## Point defects in crystals that contain copper: calculated distance to the site's neighbours and change in volume per atom

This table reports calculated distance to the site's neighbours and change in volume per atom for 11 point defects in crystals that contain copper. The calculations used SevenNet-l3i5 in SevenNet.

| crystal | crystal structure | defect | mean distance to neighbours (Å) | change in volume (%) |
|---|---|---|---|---|
| Cu2ZnSnSe4 | I-4 | Te-doped, cell of 32 atoms | 2.90 | 2.86 |
| YCu | CsCl type | 12.5% La | 3.12 | 1.95 |
| InCuSe2 | I-42d | Mn-doped, cell of 32 atoms | 2.53 | 1.44 |
| CoCu2SnS4 | I-42m | Cr-doped, cell of 32 atoms | 2.36 | 0.92 |
| CuS | P6_3/mmc | 5.56% As | 2.37 | 0.56 |
| InCuPt2 | P4/mmm | 12.5% Sn | 2.82 | 0.07 |
| CuO | P4_2/mmc | 12.5% N | 1.92 | −0.58 |
| K5CuSb2 | R-3m | 14.3% Pb, +1.2% biaxial strain in the (0001) plane | 3.06 | −0.81 |
| CuBiSeO | P4/nmm | Co-doped, cell of 32 atoms | 2.60 | −0.85 |
| CuAg11Sn4 | Pmm2 | 12.5% Ge | 2.97 | −0.92 |
| NiCu8Pt3 | Pmmm | 12.5% Co | 2.57 | −0.96 |

Among the entries, the largest distance to the site's neighbours belongs to YCu with 12.5% La, at 3.12 Å, and the smallest to CuO with 12.5% N, at 1.92 Å. Within the present data, the distance to the site's neighbours gives no clear indication of the change in volume per atom. For Mn-doped InCuSe2 and NiCu8Pt3 with 12.5% Co, the distance to the site's neighbours is almost the same (2.53 Å versus 2.57 Å), whereas the change in volume per atom differs distinctly (1.44 % versus −0.96 %).